# Crystals that contain tin: effective electron mass and band gap

Below are 11 crystals that contain tin. For each, the effective electron mass and band gap are given. The values come from TPSS calculations in VASP. Structures: relaxed first with PBE, a separate method.

| crystal | electron mass (mₑ) | band gap (eV) |
|---|---|---|
| SrCaSn2O6 (P4/mmm) | 0.20 | 1.37 |
| SrAl2SnO6 (R32) | 0.25 | 0.74 |
| TiSnPb2O6 (P4/mmm) | 0.29 | 2.26 |
| SnO2 (P6_222) | 0.36 | 2.09 |
| Sr2HfSnO6 (C2/m) | 0.38 | 4.00 |
| Si5SnC6 (Cm) | 0.39 | 1.88 |
| GeSnC14 (P-4m2) | 0.41 | 1.70 |
| Si5SnC6 (P3m1) | 0.44 | 0.69 |
| Hf6SiSnO16 (C2/m) | 0.53 | 2.70 |
| Si4GeSnO12 (C2) | 0.65 | 3.88 |
| SiSnSe4 (P2) | 1.28 | 1.08 |

In this table the band gap and the effective electron mass show no clear relation. The mean effective electron mass is 0.66 mₑ for the 5 crystals that contain silicon, and 0.32 mₑ for the rest. Of all entries, SiSnSe4 has the largest effective electron mass: 1.28 mₑ. At the other end is SrCaSn2O6, with 0.20 mₑ.